This screening covered 13 crystals that contain gallium. Their band gaps were computed with PBE+D3(BJ) in VASP 6.6.1 and are collected in the table. The atomic positions and cell shapes had already been relaxed with PBE, not with the method used for these calculations. The mean atomic mass is not a calculated result. It follows directly from the chemical formula. Calculations of this kind do not show whether all of these crystals can be made, and some of them exist only on paper.

| crystal | mean atomic mass (u) | band gap (eV) |
|---|---|---|
| Ga2In4Sb3As3 (Cm) | 99 | 0.0 |
| NaGaSe2 (I4/mcm) | 63 | 1.6 |
| Ga3AsP2 (Cc) | 58 | 1.1 |
| AlGa2As3 (P3m1) | 65 | 0.5 |
| GaN (wurtzite) | 42 | 1.7 |
| AlGa2InSb2As2 (Cm) | 84 | 0.0 |
| Ga3SbAs2 (Pm) | 80 | 0.0 |
| Al2Ga2As3P (R3m) | 56 | 1.0 |
| GaIn2As2P (P3m1) | 80 | 0.0 |
| BeGa2O4 (P2_1/m) | 30 | 2.6 |
| Ga2InBiAs2 (P3m1) | 102 | 0.0 |
| Ga2CdS4 (I-4) | 54 | 2.1 |
| GaAuGeTe2Se2 (C2) | 107 | 0.3 |

Averaged over the 8 crystals that contain arsenic, the band gap is 0.3 eV. For the remaining crystals the mean is 1.7 eV. On the whole, the higher the mean atomic mass, the smaller the band gap. The rule does not hold for every pair. Although GaAuGeTe2Se2 has the higher mean atomic mass (107 u, compared with 84 u for AlGa2InSb2As2), its band gap of 0.3 eV is larger than the 0.0 eV of AlGa2InSb2As2.